This table shows the elastic constant C33 and minimum optical phonon frequency of 10 crystals that contain aluminium. None of the values is measured: all were calculated in SIESTA 5.4.2 with PBE.

```
crystal    structure  C33 (GPa)  min. optical phonon at Γ (cm⁻¹)
GaAlN2         P-4m2      255.8                            246.4
AlIn2As3       I-4m2       79.0                             50.7
Al4As3P        I-42m      108.5                            105.0
ZrAl2Cu       P4/nmm      154.0                            126.1
AlSbP2           R3m       24.6                             53.8
Al3SbAs2        P3m1      123.8                             54.2
AlGa2AsP2       P3m1      148.4                             65.0
Al6P5N          P31m      188.9                            113.3
AlInAs2          R3m      114.9                             56.0
Al2SbAs        P-4m2       90.2                             82.0
```

The minimum optical phonon frequency of GaAlN2, 246.4 cm⁻¹, is the highest in the table, while that of AlIn2As3, 50.7 cm⁻¹, is the lowest. Crystals with a higher elastic constant C33 tend to have a higher minimum optical phonon frequency as well.

An exception is Al3SbAs2. Its elastic constant C33 (123.8 GPa) is higher than that of Al2SbAs (90.2 GPa), while its minimum optical phonon frequency (54.2 cm⁻¹) is lower than that of Al2SbAs (82.0 cm⁻¹). Among the crystals, 6 contain arsenic. Their mean minimum optical phonon frequency is 68.8 cm⁻¹, against 134.9 cm⁻¹ for the other crystals.